## Minimum optical phonon frequency and elastic constant C33 across crystals of two elements

Here we have 9 crystals of two elements, and the table gives their minimum optical phonon frequency and elastic constant C33 as we calculate them with PET-OMAD-S in UPET 0.3.1.

```
crystal	structure	min. optical phonon at Γ (cm⁻¹)	C33 (GPa)
NiRu3	P-6m2	130	514.32
B6Bi	R-3m	116	313.64
RhSn	NiAs type	145	240.39
ScAg4	I4/m	109	136.23
Y2Se3	R-3c	55	82.44
MgSe	R3m	37	67.85
CsN3	P4/mmm	90	48.77
Na3Sb	P6_3/mmc	46	45.71
WSe3	P4/nmm	-57	12.81
```

Of all these crystals, WSe3 shows the lowest minimum optical phonon frequency at -57 cm⁻¹, while RhSn reaches 145 cm⁻¹, the highest minimum optical phonon frequency here. Elastic constant C33 and minimum optical phonon frequency tend to move together here: a higher elastic constant C33 usually comes with a higher minimum optical phonon frequency. Take NiRu3 and RhSn. The elastic constant C33 of NiRu3 is higher, 514.32 GPa against 240.39 GPa, but its minimum optical phonon frequency, 130 cm⁻¹, is lower than that of RhSn, 145 cm⁻¹. The 3 crystals that contain selenium have a mean minimum optical phonon frequency of 12 cm⁻¹, and the others have one of 106 cm⁻¹. When a phonon frequency in the table shows up negative, read it as imaginary. An imaginary frequency means the crystal does not stay stable in this form.